The minimum optical phonon frequency and bulk modulus of crystals of space group Pmm2 from calculation

Calculated values of minimum optical phonon frequency and bulk modulus for 18 crystals of space group Pmm2 are collected in the table. All calculations used PET-OMAD-S and were run in UPET.

```
crystal      min. optical phonon at Γ (cm⁻¹)  bulk modulus (GPa)
Ti3VSi8                               114.62                 139
AlGaCu6                               107.76                 132
Pt3Ru5                                 78.58                 302
Cu7Pd                                  73.02                 159
GeSn6C5                                64.70                 108
Nb2WMoAs4                              63.96                 174
Si5GeSn2                               58.75                  69
ZrTaSiGe                               54.01                 139
AlGa3Sb2As2                            53.02                  55
AlGa3Sb2P2                             51.70                  62
HfVSiGe                                48.43                 136
Lu2In3Sn3                              45.81                  62
AlGa3Sb2N2                             40.23                  76
Au6GeSn                                39.93                 126
AlIn3Sb3As                             39.44                  45
GaIn3Sb3As                             37.74                  44
Cd7Pd                                  34.73                  72
HgPbTeS                                34.32                  30
```

Crystals with a higher minimum optical phonon frequency tend to have a higher bulk modulus as well. AlGa3Sb2As2 is an exception: its minimum optical phonon frequency is higher than that of Au6GeSn (53.02 cm⁻¹ against 39.93 cm⁻¹), yet its bulk modulus is lower (55 GPa against 126 GPa). The same irregularity appears for AlGaCu6 relative to Nb2WMoAs4: a higher minimum optical phonon frequency of 107.76 cm⁻¹, compared with 63.96 cm⁻¹, goes with a lower bulk modulus of 132 GPa, compared with 174 GPa. No crystal in the table exceeds Ti3VSi8 in minimum optical phonon frequency, at 114.62 cm⁻¹, and none falls below HgPbTeS, at 34.32 cm⁻¹.